## Table of volume per atom and density for crystals that contain chlorine

This section reports the volume per atom and density of 10 crystals that contain chlorine. The values were calculated with UPET 0.3.1, using PET-MAD-S 1.6. Mean atomic masses were derived from the formulas and are not outputs of the calculations.

| crystal | structure | volume per atom (Å³) | density (g/cm³) | mean atomic mass (u) |
|---|---|---|---|---|
| Ca4Cl5F3 | Pm | 19.6 | 2.79 | 33 |
| RbK5Cl6 | C2/m | 31.9 | 2.14 | 41 |
| NaLiAg2Cl4 | Pmm2 | 20.7 | 3.88 | 48 |
| K2AuAsCl6 | Fm-3m | 26.9 | 3.48 | 56 |
| Rb2ClF | Pma2 | 31.4 | 2.98 | 56 |
| Ba2CuClO2 | R-3m | 25.1 | 4.47 | 68 |
| Cs2NaLuCl6 | Fm-3m | 30.1 | 3.74 | 68 |
| LaYBr3Cl3 | P-6 | 27.4 | 4.35 | 72 |
| BiCl3 | P6_3/m | 25.9 | 5.04 | 79 |
| CsPbBrCl2 | P4/mmm | 38.3 | 4.25 | 98 |

When the crystals are compared in pairs, the one with the higher density usually also has the higher mean atomic mass. This does not hold for Ba2CuClO2 compared with CsPbBrCl2. With a higher density, 4.47 g/cm³ versus 4.25 g/cm³, Ba2CuClO2 nonetheless has a lower mean atomic mass, 68 u versus 98 u. Heavier atoms are found in CsPbBrCl2 than in Ba2CuClO2, yet CsPbBrCl2 has the lower density. The cause is the volume per atom, which is 38.3 Å³ for CsPbBrCl2 and 25.1 Å³ for Ba2CuClO2. Of the crystals listed, BiCl3 has the highest density, 5.04 g/cm³, and RbK5Cl6 has the lowest density, 2.14 g/cm³.